This table holds calculated values of density and mean nearest-neighbour distance for 14 crystals that contain nitrogen. The calculations used SevenNet-0+D3(BJ) and were run in SevenNet. The mean atomic mass is not a result of the calculations. It follows directly from the formula.

| crystal | structure | density (g/cm³) | mean atomic mass (u) | mean nearest-neighbour distance (Å) |
|---|---|---|---|---|
| YIn3N4 | C2/m | 7.746 | 61 | 2.3167 |
| YSc4AlN6 | Cm | 4.637 | 32 | 2.1570 |
| Y2GaInN4 | P-42m | 5.450 | 52 | 2.1023 |
| Al2InN3 | Immm | 5.956 | 35 | 2.0313 |
| YAl3N4 | C2/m | 4.597 | 28 | 2.0133 |
| ZnSiN2 | R-3m | 5.871 | 30 | 1.9848 |
| GaN | wurtzite | 6.034 | 42 | 1.9527 |
| Ga3AlN4 | P-43m | 5.406 | 37 | 1.9160 |
| AlGaSbN3 | Cc | 5.578 | 43 | 1.9077 |
| Ge2SiN4 | Imma | 5.742 | 33 | 1.9041 |
| AlN | wurtzite | 3.274 | 20 | 1.8876 |
| Ge4SN4O | Cm | 4.530 | 39 | 1.8535 |
| Si2N2O | Cmc2_1 | 2.794 | 20 | 1.6724 |
| BN | wurtzite | 3.502 | 12 | 1.5623 |

- The table shows a tendency for the mean atomic mass to rise along with the density.
- Compare ZnSiN2 and Ge4SN4O: the density is 5.871 g/cm³ for ZnSiN2 and 4.530 g/cm³ for Ge4SN4O, while the mean atomic mass is 30 u and 39 u. Against the tendency, the mean atomic mass of ZnSiN2 is lower.
- The atoms of Ge4SN4O are heavier than those of ZnSiN2, yet Ge4SN4O has the lower density. This follows from its larger volume per atom, 14.5 Å³ compared with 8.6 Å³.
- At the top of the density range stands YIn3N4 with 7.746 g/cm³. At the bottom stands Si2N2O with 2.794 g/cm³.